The table below collects the maximum atomic spin moments for 12 crystals of two elements, computed with PBE in VASP. For the structures, we used ones already relaxed with PBEsol, a separate method from the one used here. Keep in mind that the mean atomic mass is not an output of the calculations, because the formula fixes it.

```
crystal           max. spin moment of an atom (μB)  mean atomic mass (u)
MnHg (CsCl type)                               3.7                   128
Fe3O4 (Fd-3m)                                  3.5                    33
Cr5Te8 (C2/m)                                  3.0                    99
Fe7Co (Cmmm)                                   2.4                    56
VSe (Cmcm)                                     2.1                    65
Co7Ir (P-6m2)                                  1.6                    76
CoIr (R-3m)                                    1.5                   126
Ag4Ru (I4/m)                                   1.2                   107
MnCo2 (I4/mcm)                                 1.2                    58
NiPt (R-3m)                                    0.8                   127
AlCo (C2/m)                                    0.7                    43
CuF2 (rutile)                                  0.6                    34
```

If we look down the maximum atomic spin moment column, MnHg has the largest maximum atomic spin moment, 3.7 μB, while CuF2 has the smallest maximum atomic spin moment, 0.6 μB. Knowing the maximum atomic spin moment of one of these crystals wouldn't let us guess its mean atomic mass with any confidence.